Listed below are 9 crystals of three elements together with their band gaps, as calculated with PBEsol+D3(BJ) using SIESTA 5.4.2. The crystal structures used in these calculations had previously been relaxed with PBE+D3(BJ). The column with the mean atomic mass is derived from the formula and not from any calculation.

| crystal | band gap (eV) | mean atomic mass (u) |
|---|---|---|
| Bi3SbTe6 (Pm) | 0.2 | 151 |
| InBiTe3 (C2/m) | 0.0 | 141 |
| BiSbSe3 (R3m) | 0.0 | 114 |
| BiSbS3 (R3m) | 0.3 | 85 |
| SnSeS (C2/m) | 0.6 | 77 |
| Sn2SeS3 (P3m1) | 0.8 | 69 |
| Ga4Se3S (P3m1) | 0.9 | 68 |
| GaInS2 (P-3m1) | 1.0 | 62 |
| Al4Se3S3 (P2/m) | 0.6 | 44 |

Of the crystals in the table, 4 contain bismuth. Their mean band gap is 0.1 eV, against 0.8 eV for the others. Crystals with a larger band gap tend to have a lower mean atomic mass. The trend does not hold for Ga4Se3S and Al4Se3S3. Although the band gap of Ga4Se3S is larger, at 0.9 eV compared with 0.6 eV, its mean atomic mass is higher: 68 u against 44 u.